Progress table: formation energies of crystals that contain arsenic

I have now computed formation energies for 7 crystals that contain arsenic with PBEsol, running VASP, and the results are collected in the following table. Mean atomic masses follow from the formulas alone. They are not output of the calculations.

\begin{tabular}{lrrr}
\hline
crystal & structure & mean atomic mass (u) & formation energy (eV/atom) \\
\hline
BiAs & C2/m & 142.0 & 0.06 \\
TaNb3Bi2As2 & Pmm2 & 128.4 & -0.14 \\
GaIn5As6 & P-4m2 & 91.1 & -0.20 \\
GaIn2As3 & Cc & 87.4 & -0.23 \\
In7As3P4 & Cm & 82.3 & -0.20 \\
AlGaIn2As4 & I-4 & 78.3 & -0.28 \\
AlIn2As2P & P3m1 & 72.9 & -0.26 \\
\hline
\end{tabular}

I find the highest formation energy for BiAs, at 0.06 eV/atom, and the lowest formation energy for AlGaIn2As4, at -0.28 eV/atom. On the whole, a higher formation energy is mostly found in the crystals whose mean atomic mass is higher. The trend does not hold for GaIn2As3 and In7As3P4. Although the mean atomic mass of GaIn2As3 is higher (87.4 u compared with 82.3 u), its formation energy of -0.23 eV/atom is lower than the -0.20 eV/atom of In7As3P4.